The table lists the elastic constant C11, bulk modulus and Young's modulus of 7 crystals that contain oxygen, calculated with MACE-MPA-0+D3(BJ) in MACE.

| crystal | structure | C11 (GPa) | bulk modulus (GPa) | Young's modulus (GPa) |
|---|---|---|---|---|
| Si3As2O9 | P6_3/m | 110.88 | 36.47 | 68.9 |
| Ba6Na2TaBiO12 | R-3 | 136.54 | 81.67 | 103.9 |
| Lu2YGaO6 | P-6m2 | 250.91 | 153.06 | 164.4 |
| Ce2TiO6 | P-3m1 | 282.13 | 198.81 | 185.4 |
| Li2TaAsO6 | R-3 | 305.97 | 169.25 | 271.9 |
| TaNbTl2O6 | P4/mmm | 348.55 | 205.47 | 231.3 |
| SnSiO4 | I4_1md | 419.79 | 219.14 | 237.3 |

Where the elastic constant C11 is higher, the Young's modulus is mostly higher too. The tendency does not hold for TaNbTl2O6 and Li2TaAsO6. Although TaNbTl2O6 has the higher elastic constant C11 of the two (348.55 GPa, 305.97 GPa), its Young's modulus of 231.3 GPa is lower than the 271.9 GPa of Li2TaAsO6. At 271.9 GPa, the Young's modulus of Li2TaAsO6 is the highest in the table. That of Si3As2O9, 68.9 GPa, is the lowest.